Screening crystals of three elements by volume per atom and density

This screening covered 8 crystals of three elements. Their volume per atom and density were computed with PBE in VASP and are collected in the table. Mean atomic masses were not computed in this study but derived from the formulas.

```
crystal,mean atomic mass (u),volume per atom (Å³),density (g/cm³)
CaZrO3 (cubic perovskite),35.86,14.172,4.202
MgZn2O3 (P6_3mc),33.84,12.325,4.560
SrSnF4 (P2_1),47.05,16.425,4.757
Lu2Zr3Al3 (Amm2),88.07,21.931,6.668
ZnBi2O6 (Pmn2_1),64.37,14.046,7.610
Ga2Ni2Sn (P4/mbm),75.11,15.306,8.148
Al5Cu3Pt2 (P4/mmm),71.57,14.030,8.471
GaIn3Pt2 (P-4m2),134.06,21.608,10.302
```

On the whole, the higher the mean atomic mass, the higher the density. Compare Lu2Zr3Al3 and Al5Cu3Pt2. The mean atomic mass of Lu2Zr3Al3 (88.07 u) is higher than that of Al5Cu3Pt2 (71.57 u), but the density of Lu2Zr3Al3 (6.668 g/cm³) is lower than that of Al5Cu3Pt2 (8.471 g/cm³). The heavier atoms of Lu2Zr3Al3 are more than offset by the space they occupy. With a volume per atom of 21.931 Å³, against 14.030 Å³ for Al5Cu3Pt2, Lu2Zr3Al3 ends up the less dense of the two. If we split the table into crystals that contain oxygen and those that do not, the 3 in the first group have a mean density of 5.457 g/cm³ and the rest a mean of 7.669 g/cm³. CaZrO3 and GaIn3Pt2 mark the lower and upper limits of the density, with 4.202 g/cm³ and 10.302 g/cm³ respectively.